**Calculated density and shear modulus of crystals of space group R-3m that contain oxygen**

For 17 crystals of space group R-3m that contain oxygen, the density and shear modulus were computed with MACE-MPA-0 in MACE 0.3.16, and the results appear in the table.

```
crystal     density (g/cm³)  shear modulus (GPa)
Ti3NO3                  4.4                48.99
CuAg3O2                 6.7                 1.86
YAuO2                   7.7                33.92
AlAuO2                  9.2                72.19
MgZnO2                  5.1                76.31
RbLi6BiO6               4.5                52.74
Eu2TeO                  7.7                22.10
InCuO2                  6.1                32.04
Zr2HfNbO8               7.3                87.74
ZnPtO2                 10.2                51.43
Sc3Zn2InO8              4.8                64.08
BaGeO3                  6.3                61.29
Mg3ZnGe2O8              4.6                84.70
ZrHfO4                  8.3                93.07
Ti3Cd2O8                4.8                46.89
LiTiO2                  3.8                55.80
Sn2SeO3                 5.7                36.25
```

Across these crystals, the shear modulus and the density appeared to vary independently.